Crystals of space group I4/mmm that contain molybdenum: density and volume per atom

The table below lists the density and volume per atom of 14 crystals of space group I4/mmm that contain molybdenum, calculated with PET-MAD-S 1.6 in UPET. No calculation was needed for the mean atomic mass, which is obtained from the formula.

```json
[
  {"crystal": "W5Mo2", "density (g/cm³)": 16.56, "volume per atom (Å³)": 15.91, "mean atomic mass (u)": 158.7},
  {"crystal": "W2Mo", "density (g/cm³)": 16.16, "volume per atom (Å³)": 15.88, "mean atomic mass (u)": 154.5},
  {"crystal": "Ta2Mo5", "density (g/cm³)": 12.24, "volume per atom (Å³)": 16.31, "mean atomic mass (u)": 120.2},
  {"crystal": "NbRu2Mo", "density (g/cm³)": 10.68, "volume per atom (Å³)": 15.20, "mean atomic mass (u)": 97.7},
  {"crystal": "RuMo2", "density (g/cm³)": 10.72, "volume per atom (Å³)": 15.13, "mean atomic mass (u)": 97.7},
  {"crystal": "NbMo2", "density (g/cm³)": 9.57, "volume per atom (Å³)": 16.47, "mean atomic mass (u)": 94.9},
  {"crystal": "MoGe2", "density (g/cm³)": 8.89, "volume per atom (Å³)": 15.02, "mean atomic mass (u)": 80.4},
  {"crystal": "Ta2NbMo2C5", "density (g/cm³)": 10.81, "volume per atom (Å³)": 10.86, "mean atomic mass (u)": 70.7},
  {"crystal": "Zr2NbMo2C5", "density (g/cm³)": 7.58, "volume per atom (Å³)": 11.55, "mean atomic mass (u)": 52.7},
  {"crystal": "MoSi2", "density (g/cm³)": 6.34, "volume per atom (Å³)": 13.29, "mean atomic mass (u)": 50.7},
  {"crystal": "Al3Mo", "density (g/cm³)": 4.97, "volume per atom (Å³)": 14.78, "mean atomic mass (u)": 44.2},
  {"crystal": "Ti2Al12WMo", "density (g/cm³)": 4.81, "volume per atom (Å³)": 15.10, "mean atomic mass (u)": 43.7},
  {"crystal": "Ti2MoN3", "density (g/cm³)": 6.68, "volume per atom (Å³)": 9.69, "mean atomic mass (u)": 39.0},
  {"crystal": "Ti3MoC4", "density (g/cm³)": 5.87, "volume per atom (Å³)": 10.18, "mean atomic mass (u)": 35.9}
]
```

Crystals with a larger volume per atom tend to have a higher mean atomic mass as well, although the trend is not perfect. Ti2Al12WMo and Ta2NbMo2C5 go against this tendency. The volume per atom is larger for Ti2Al12WMo (15.10 Å³) than for Ta2NbMo2C5 (10.86 Å³), whereas the mean atomic mass of Ti2Al12WMo, 43.7 u, is lower than that of Ta2NbMo2C5, 70.7 u.